**Minimum optical phonon frequency, isotopically pure lattice thermal conductivity at 300 K and band gap of crystals of three elements from calculation**

Using the unnamed code, we computed the minimum optical phonon frequency, isotopically pure lattice thermal conductivity at 300 K and band gap of 10 crystals of three elements at the r2SCAN level. The results are listed in the table. The mean atomic mass listed in the table is not a calculated quantity but follows directly from the chemical formula.

```
crystal,structure,mean atomic mass (u),min. optical phonon at Γ (cm⁻¹),"lattice thermal conductivity at 300 K, single isotopes (W/(m K))",band gap (eV)
Al5GaAs6,P3m1,54.51,45.2,53,1.730
Al5GaSb6,P3m1,77.93,33.2,43,1.026
Al3Sb2P,Imm2,59.24,71.6,39,1.172
In5AsP4,Imm2,77.29,51.4,38,0.790
Al5InAs6,C222,58.27,73.1,30,1.817
Hf2N2O,I4/mmm,80.20,169.9,28,2.343
Ga7Sb6As,R3m,92.40,28.5,23,0.000
Zn3CdS4,P-4m2,54.60,55.6,14,2.235
LuVO4,I4_1/a,48.32,113.8,6,2.942
MgCd2Se3,P3m1,81.01,22.9,6,1.470
```

The minimum optical phonon frequency ranges from 22.9 cm⁻¹ for MgCd2Se3 to 169.9 cm⁻¹ for Hf2N2O. A higher minimum optical phonon frequency is, for most of the crystals, accompanied by a larger band gap.

This trend is not without exceptions. In5AsP4 has a higher minimum optical phonon frequency than MgCd2Se3 (51.4 cm⁻¹ against 22.9 cm⁻¹), yet its band gap is smaller (0.790 eV against 1.470 eV). For the 3 crystals that contain gallium, we obtain a mean minimum optical phonon frequency of 35.6 cm⁻¹, while the rest average 79.8 cm⁻¹.